Let's look at 10 point defects in crystals that contain oxygen. We use SIESTA with PBEsol+D3(BJ) to calculate their maximum gap near the Fermi level and maximum atomic spin moment, and the table sums them up. Before these calculations, we relax the crystal structures with a different method, r2SCAN.

| crystal | crystal structure | defect | max. gap near the Fermi level (eV) | max. spin moment of an atom (μB) |
|---|---|---|---|---|
| Lu4S5O | C2 | 5% As | 1.183 | 0.55 |
| MgZn5O6 | C222 | Zn vacancy (site 2 of 3), cell of 23 atoms | 1.282 | 0.39 |
| Li14P2N6O3 | P-3 | N vacancy, cell of 24 atoms | 1.794 | 0.18 |
| SrO | rock salt | As-doped, cell of 32 atoms | 2.020 | 0.51 |
| Ga2O3 | Ia-3 | Ga vacancy (site 2 of 2), cell of 39 atoms | 2.439 | 0.32 |
| BaO | NiAs type | Rb-doped, cell of 36 atoms | 2.466 | 0.06 |
| BAsO4 | I-4 | As vacancy, cell of 29 atoms | 2.501 | 0.23 |
| Li2SiO3 | Cmc2_1 | Si vacancy, cell of 35 atoms | 4.061 | 0.86 |
| Al2O3 | C2/m | Al vacancy (4-fold site), cell of 29 atoms | 4.280 | 0.74 |
| MgSiO3 | R3c | Si vacancy, cell of 39 atoms | 5.254 | 0.50 |

The Si vacancy in Li2SiO3 has the largest maximum atomic spin moment in the table, 0.86 μB, and Rb-doped BaO has the smallest, 0.06 μB. Knowing the maximum atomic spin moment of a crystal here tells us little about its maximum gap near the Fermi level.